## Calculated gap between filled and empty levels and maximum atomic spin moment of point defects in crystals that contain germanium

Listed here are 9 point defects in crystals that contain germanium with their gap between filled and empty levels and maximum atomic spin moment. The values come from calculations with PBE, run in Quantum ESPRESSO 7.5.

\begin{tabular}{lrrrr}
\hline
crystal & crystal structure & defect & gap between filled and empty levels (eV) & max. spin moment of an atom (μB) \\
\hline
GeO2 & C2 & Ga-doped, cell of 24 atoms & 0.00 & 0.158 \\
Mg2GeO4 & P-3m1 & Mg vacancy (site 2 of 2), cell of 27 atoms & 0.00 & 0.274 \\
Cs2GeCl6 & Fm-3m & Al-doped, cell of 36 atoms & 0.00 & 0.104 \\
Mg2SiGeO6 & R3 & In-doped, cell of 40 atoms & 0.00 & 0.094 \\
Si3GeO8 & P1 & Al-doped, cell of 24 atoms & 0.03 & 0.171 \\
LiGeBO4 & I-4 & Li-on-Ge antisite, cell of 35 atoms & 0.07 & 0.367 \\
SiGe3O8 & Cmmm & Ag-doped, cell of 48 atoms & 0.40 & 0.367 \\
Rb2GeS3 & C2/m & 16.7\% N & 0.47 & 0.577 \\
NaLiSi2Ge2N6 & Cm & 5.56\% C & 1.08 & 0.411 \\
\hline
\end{tabular}

Among the 6 crystals that contain oxygen, the gap between filled and empty levels averages 0.08 eV. The remaining crystals average 0.52 eV. In most cases, a crystal whose gap between filled and empty levels is larger also has a larger maximum atomic spin moment. Compared with the Mg vacancy in Mg2GeO4, Al-doped Si3GeO8 has a larger gap between filled and empty levels, 0.03 eV against 0.00 eV. Even so, its maximum atomic spin moment of 0.171 μB is smaller than that of the Mg vacancy in Mg2GeO4, 0.274 μB.